For 9 films that contain potassium, the minimum direct gap and ionisation energy were calculated with LDA, using CP2K 2026.2, and are collected in the table that follows. It should be mentioned that the crystal structures had been relaxed with PBE before these values were calculated.

| crystal | crystal structure | film | minimum direct gap (eV) | ionisation energy (eV) |
|---|---|---|---|---|
| Cs2KScCl6(110) | Fm-3m | 7.8 Å | 3.968 | 6.59 |
| K2NaCl3(110) | I4/mmm | 6.2 Å | 4.627 | 6.52 |
| KSbSe2(001) | P2/c | 6.3 Å | 1.012 | 5.10 |
| K4ZnP2(11-20) | R-3m | 8.5 Å | 0.182 | 2.99 |
| K2CdSiSe4(100) | I-4 | 3.8 Å | 1.444 | 5.20 |
| K2Pb2SbP(11-20) | P3m1 | 8.9 Å | 0.382 | 3.83 |
| KLaTi2O6(100) | I-42m | 8.3 Å | 2.156 | 6.26 |
| KIO4(001) | I4_1/a | 9.7 Å | 2.634 | 7.89 |
| K2NaAlAs2(010) | Ibam | 22.7 Å | 1.024 | 2.22 |

The minimum direct gap ranges from 0.182 eV for K4ZnP2(11-20) to 4.627 eV for K2NaCl3(110). A general tendency may be observed here: the higher the ionisation energy, the larger, as a rule, the minimum direct gap. One exception is K2Pb2SbP(11-20). Its ionisation energy of 3.83 eV exceeds the 2.22 eV of K2NaAlAs2(010), while its minimum direct gap, at 0.382 eV, is smaller than that of K2NaAlAs2(010), at 1.024 eV.